The table lists the minimum optical phonon frequency, maximum zone-centre phonon frequency without LO shift and mean nearest-neighbour distance of 16 crystals that contain lanthanum. All values were calculated with PBE in CP2K.

| crystal | min. optical phonon at Γ (cm⁻¹) | max. phonon at Γ, no LO shift (cm⁻¹) | mean nearest-neighbour distance (Å) |
|---|---|---|---|
| LaB6 (Pm-3m) | 177.43 | 1247 | 1.8644 |
| KLaMgMoO6 (F-43m) | -193.17 | 812 | 2.1173 |
| LaNbO4 (I4_1/a) | 92.59 | 787 | 1.9854 |
| La2Si2O7 (Fd-3m) | 43.73 | 660 | 1.9823 |
| LaTaO4 (P-4m2) | -217.06 | 634 | 2.1617 |
| LaScO3 (P-6m2) | 85.10 | 633 | 2.2372 |
| LaScIn2O6 (P-6m2) | -215.64 | 598 | 2.1982 |
| LaLuO3 (P6_3/mmc) | -68.67 | 578 | 2.2398 |
| LaNbC2 (P4/mmm) | -452.74 | 575 | 2.4662 |
| LaClO (P4/nmm) | 105.22 | 464 | 2.6642 |
| LaNi2PbS6 (Fm-3m) | -146.50 | 369 | 2.4797 |
| LaCu2Si2 (I4/mmm) | 129.19 | 366 | 2.5939 |
| La2AlPtSn2 (Imm2) | -29.92 | 315 | 2.8948 |
| La3InN (Pm-3m) | 80.94 | 304 | 2.8009 |
| LaAl2Ge2 (P-3m1) | 93.82 | 277 | 2.6981 |
| LaPdBiSb (P4/nmm) | 35.22 | 161 | 3.0357 |

No clear link between the maximum zone-centre phonon frequency without LO shift and the minimum optical phonon frequency appears in this table. The maximum zone-centre phonon frequency without LO shift is almost equal for LaNi2PbS6 (369 cm⁻¹) and LaCu2Si2 (366 cm⁻¹). The minimum optical phonon frequency is not. It is -146.50 cm⁻¹ for LaNi2PbS6 and 129.19 cm⁻¹ for LaCu2Si2.

A negative number in the phonon table does not describe a real vibration. It stands for an imaginary frequency. An imaginary frequency indicates that this form of the structure is not stable.